# Maximum gap near the Fermi level and distance to the site's neighbours for a set of point defects in crystals that contain antimony

Values: maximum gap near the Fermi level and distance to the site's neighbours of 12 point defects in crystals that contain antimony, obtained from r2SCAN+D3(BJ) calculations run in VASP.

<table>
<tr><th>crystal</th><th>crystal structure</th><th>defect</th><th>max. gap near the Fermi level (eV)</th><th>mean distance to neighbours (Å)</th></tr>
<tr><td>SbBr3</td><td>R-3</td><td>Cd-doped, cell of 32 atoms</td><td>2.624</td><td>2.780</td></tr>
<tr><td>SbSI</td><td>Pnma</td><td>Mg-doped, cell of 24 atoms</td><td>1.931</td><td>2.539</td></tr>
<tr><td>Sb2S3</td><td>C2/m</td><td>Ge-doped, cell of 30 atoms</td><td>1.015</td><td>2.371</td></tr>
<tr><td>Sb4Se3S3</td><td>Pm</td><td>8.33% As</td><td>0.927</td><td>2.703</td></tr>
<tr><td>InSbSe3</td><td>–</td><td>16.7% P, sheet</td><td>0.805</td><td>2.617</td></tr>
<tr><td>Sb2Te3</td><td>R-3m</td><td>12.5% Mg</td><td>0.623</td><td>2.975</td></tr>
<tr><td>InSbTe2Se</td><td>R3m</td><td>I-doped, cell of 35 atoms</td><td>0.532</td><td>3.299</td></tr>
<tr><td>Sb2Te2Se</td><td>R3m</td><td>Sn-doped, cell of 35 atoms</td><td>0.430</td><td>3.012</td></tr>
<tr><td>BiSb3Te5Se</td><td>R3m</td><td>Ge-doped, cell of 30 atoms</td><td>0.334</td><td>2.987</td></tr>
<tr><td>Sb6Te8Se</td><td>Cm</td><td>4.17% As</td><td>0.323</td><td>2.964</td></tr>
<tr><td>Bi2Sb4Te9</td><td>P-3m1</td><td>11.1% As</td><td>0.254</td><td>2.930</td></tr>
<tr><td>BiSbTe3</td><td>P3m1</td><td>11.1% As</td><td>0.226</td><td>3.004</td></tr>
</table>

The distance to the site's neighbours ranges from 2.371 Å for Ge-doped Sb2S3 to 3.299 Å for I-doped InSbTe2Se. Crystals with a larger maximum gap near the Fermi level mostly have a smaller distance to the site's neighbours. Compare I-doped InSbTe2Se and Bi2Sb4Te9 with 11.1% As: the maximum gap near the Fermi level is 0.532 eV against 0.254 eV, so larger for I-doped InSbTe2Se, but the distance to the site's neighbours of I-doped InSbTe2Se, 3.299 Å, is larger than the 2.930 Å of Bi2Sb4Te9 with 11.1% As. Cd-doped SbBr3 and Ge-doped Sb2S3 form one more exception, as Cd-doped SbBr3 has the larger maximum gap near the Fermi level of the two (2.624 eV and 1.015 eV) but a larger distance to the site's neighbours (2.780 Å and 2.371 Å). The 7 crystals that contain tellurium have a mean distance to the site's neighbours of 3.024 Å, the others one of 2.602 Å.